### Calculated change in volume per atom and distance to the site's neighbours for point defects in crystals that contain molybdenum

This covers 12 point defects in crystals that contain molybdenum. For each one the table gives change in volume per atom and distance to the site's neighbours, calculated with PET-MAD-S 1.6 in UPET 0.3.1.

| crystal | crystal structure | defect | change in volume (%) | mean distance to neighbours (Å) |
|---|---|---|---|---|
| MoN | P6_3/mmc | 25% W | 0.58 | 2.118 |
| W2MoN3 | R32 | C-doped, cell of 24 atoms | 0.41 | 2.181 |
| CrMoCN | P-6m2 | Si-doped, cell of 32 atoms | 2.82 | 2.292 |
| WMo3C4 | P-6m2 | P-doped, cell of 24 atoms | 3.02 | 2.304 |
| AlMoB | Cmcm | Zn-doped, cell of 30 atoms | -0.24 | 2.321 |
| MoP | WC type | 12.5% Se, −0.8% biaxial strain in the (0001) plane | 0.88 | 2.515 |
| W2MoSi6 | C222 | Ta-doped, cell of 36 atoms | 0.52 | 2.627 |
| NbW2Mo | Pmmm | 25% Ta | -0.05 | 2.770 |
| Al5Mo | R-3c | Ge-doped, cell of 36 atoms | 0.02 | 2.781 |
| Pt3IrMo4 | Pmm2 | 12.5% Ta | 0.98 | 2.789 |
| Al8Mo3 | C2/m | In-doped, cell of 33 atoms | 1.28 | 2.821 |
| NbMo2 | CdI2 type | Sn-doped, cell of 27 atoms | 0.33 | 2.940 |

For distance to the site's neighbours, Sn-doped NbMo2 is at the top with 2.940 Å. MoN with 25% W is at the bottom with 2.118 Å. Change in volume per atom and distance to the site's neighbours don't seem related here. Neither one tells you much about the other.